Calculated values of net spin moments per atom across crystals of space group F-43m that contain platinum

The table below lists the net spin moments per atom of 6 crystals of space group F-43m that contain platinum, calculated with PBE in FLEUR. The crystal structures were relaxed beforehand with PBEsol. The calculations do not produce the mean atomic mass, which is determined by the formula of each crystal.

```
crystal   mean atomic mass (u)  net moment per atom (μB)
LaGdPt4                  179.4                     1.165
FePd2Pt                  115.9                     0.993
MnInNiPt                 105.9                     1.056
Mn2PdPt                  102.8                     1.965
Mn2PtMo                  100.2                     1.178
Mn2FePt                   90.2                     1.897
```

Crystals with a larger net spin moment per atom generally have a lower mean atomic mass, although the trend is not without exceptions. The tendency does not hold for LaGdPt4 and FePd2Pt. The net spin moment per atom is 1.165 μB for LaGdPt4 and 0.993 μB for FePd2Pt, while the mean atomic mass is 179.4 u and 115.9 u respectively, so the mean atomic mass of LaGdPt4 is higher. For LaGdPt4, the net spin moment per atom is 1.165 μB and the mean atomic mass 179.4 u. For Mn2PtMo, the figures are 1.178 μB and 100.2 u, so a similar net spin moment per atom comes with a clearly different mean atomic mass. Of the crystals listed, Mn2PdPt has the largest net spin moment per atom (1.965 μB) and FePd2Pt the smallest (0.993 μB).